Distance to the site's neighbours, substitution energy and gap between filled and empty levels of sulfur-doped crystals that contain tellurium

For 9 sulfur-doped crystals that contain tellurium, the distance to the site's neighbours, substitution energy and gap between filled and empty levels were calculated with PBEsol in the unnamed code. The results are listed in the table below.

```
crystal     crystal structure                     defect  mean distance to neighbours (Å)  substitution energy (eV)  gap between filled and empty levels (eV)
BeTe              zinc blende  S-doped, cell of 54 atoms                             2.19                    −0.930                                      1.81
ZnCu2SiTe4              I-42m  S-doped, cell of 32 atoms                             2.30                    −0.561                                      0.20
AlAgTe2                 I-42d  S-doped, cell of 32 atoms                             2.43                    −0.678                                      1.09
ZrInAgTe3                 P-1  S-doped, cell of 36 atoms                             2.52                    −0.626                                      0.00
Cd8Te3Se5                  Cm  S-doped, cell of 32 atoms                             2.57                    −0.061                                      0.13
CdTe                 wurtzite  S-doped, cell of 36 atoms                             2.57                    −0.327                                      0.64
In3AgP2Te2              P-4m2  S-doped, cell of 32 atoms                             2.65                    −0.056                                      0.00
SnTe                rock salt  S-doped, cell of 32 atoms                             3.03                    −0.076                                      0.00
PbTe                rock salt  S-doped, cell of 32 atoms                             3.09                    −0.088                                      0.53
```

Of the crystals listed, S-doped PbTe has the largest distance to the site's neighbours, 3.09 Å, and S-doped BeTe has the smallest, 2.19 Å. With some exceptions, the crystals with higher substitution energies are also those with larger distances to the site's neighbours. S-doped Cd8Te3Se5 and S-doped PbTe run against this tendency. Although the substitution energy of S-doped Cd8Te3Se5 is higher, −0.061 eV as against −0.088 eV, its distance to the site's neighbours (2.57 Å) is smaller than that of S-doped PbTe (3.09 Å). Defect energies are for neutral defects, with atoms exchanged with the pure elements.